### Crystals that contain selenium: volume per atom and density

Using the unnamed code and RPBE+D4, I worked out the volume per atom and density of 10 crystals that contain selenium. The results are gathered in the table. Unlike the other values, the mean atomic mass comes straight from the chemical formula.

```
crystal	structure	volume per atom (Å³)	density (g/cm³)	mean atomic mass (u)
ZnSe	zinc blende	22.47	5.3	72.2
PbSe	rock salt	28.83	8.2	143.1
SnSe2	CdI2 type	24.72	6.2	92.2
MnSe	rock salt	18.41	6.0	67.0
CdSe	wurtzite	28.60	5.6	95.7
PtSe2	CdI2 type	18.85	10.4	117.7
CdSe	zinc blende	28.59	5.6	95.7
HgSe	zinc blende	29.42	7.9	139.8
GeSe	rock salt	21.33	5.9	75.8
SnSe	rock salt	26.28	6.2	98.8
```

I see a general tendency for the density to be higher when the mean atomic mass is higher. It is a tendency, not a law. The rule does not hold for CdSe (wurtzite) compared with MnSe. Its mean atomic mass is higher (95.7 u versus 67.0 u), but its density is lower (5.6 g/cm³ versus 6.0 g/cm³). The atoms of CdSe (wurtzite) are heavier on average, yet it is less dense than MnSe. The reason is that they take up more room: 28.60 Å³ per atom against 18.41 Å³. Density is the mean atomic mass divided by the volume per atom, so the extra volume more than cancels the extra mass.